## Computed surface energy and mean nearest-neighbour distance for films with (001) faces

This table holds calculated surface energy and mean nearest-neighbour distance for 19 films with (001) faces, obtained with MACE-MPA-0 in MACE.

```
crystal        crystal structure    film  surface energy (J/m²)  mean nearest-neighbour distance (Å)
ZrO2(001)               I4_1/amd  13.5 Å                    1.1                                 2.11
Al2CoRu(001)                P2_1   4.7 Å                    1.7                                 2.39
FeNi(001)                   C2/m  17.0 Å                    2.7                                 2.46
CoRuSi2(001)                P2_1  13.7 Å                    2.0                                 2.34
CoRu(001)                   Cmcm  11.7 Å                    2.6                                 2.42
PtP2(001)                   Pa-3  11.4 Å                    1.3                                 2.25
Ag3Sn(001)                  Pmmn   5.3 Å                    0.5                                 2.93
CaBi2(001)                  Cmcm   4.5 Å                    0.4                                 3.09
MoSiGe(001)                 Cmcm  11.6 Å                    1.5                                 2.58
AlGaO3(001)                 C2/m  16.8 Å                    1.9                                 1.84
Zr2HfCN2(001)               Immm   9.8 Å                    2.1                                 2.22
Mn2Fe3(001)                 Fmmm   9.9 Å                    2.7                                 2.42
HfN(001)               rock salt  11.3 Å                    1.4                                 2.21
Ag2SO4(001)                 Fddd   6.1 Å                    0.3                                 1.72
Ag2SeO4(001)                Fddd  12.5 Å                    0.3                                 1.87
NiSi(001)                  P2_13   9.0 Å                    1.2                                 2.33
AuSn4(001)                  Ccce   6.7 Å                    0.4                                 2.77
TiAl2(001)              I4_1/amd  18.1 Å                    1.7                                 2.73
NiO(001)               rock salt   4.2 Å                    1.5                                 2.03
```

The values showed no evident connection between surface energy and mean nearest-neighbour distance. Taken as a group, the 3 crystals that contain silver averaged 0.4 J/m² in surface energy, the remaining ones 1.6 J/m².